Calculated density of states near the Fermi level and maximum atomic spin moment for iron-doped crystals that contain nickel

Listed here are the density of states near the Fermi level and maximum atomic spin moment of 6 iron-doped crystals that contain nickel. All values were obtained from r2SCAN calculations run in the unnamed plane-wave code. All structures were relaxed with PBEsol before these calculations were carried out.

```
crystal	crystal structure	defect	DOS within 0.4 eV of the Fermi level (states/eV per atom)	max. spin moment of an atom (μB)
Al4CoNiPt2	Amm2	Fe-doped, +1.5% biaxial strain in the (001) plane, cell of 32 atoms	0.34	1.584
NbNi3	Pmmn	Fe-doped, cell of 32 atoms	0.66	3.227
Ni4CuAuSn2	R-3m	Fe-doped, cell of 32 atoms	0.52	2.572
CaZnNiP2	I-4m2	Fe-doped, cell of 25 atoms	0.37	2.228
Ni	fcc	Fe-doped, cell of 27 atoms	1.10	3.073
NiPd2RuGe2	P-4m2	Fe-doped, cell of 24 atoms	0.57	3.162
```

The largest maximum atomic spin moment in the table is found for Fe-doped NbNi3 (3.227 μB), and the smallest maximum atomic spin moment for Fe-doped Al4CoNiPt2 (1.584 μB). Where a crystal has a higher density of states near the Fermi level than another, its maximum atomic spin moment is in most cases larger as well. A counterexample is given by Fe-doped Ni and Fe-doped NbNi3. Although Fe-doped Ni has the higher density of states near the Fermi level (1.10 states/eV per atom against 0.66 states/eV per atom), a smaller maximum atomic spin moment is obtained for it (3.073 μB against 3.227 μB).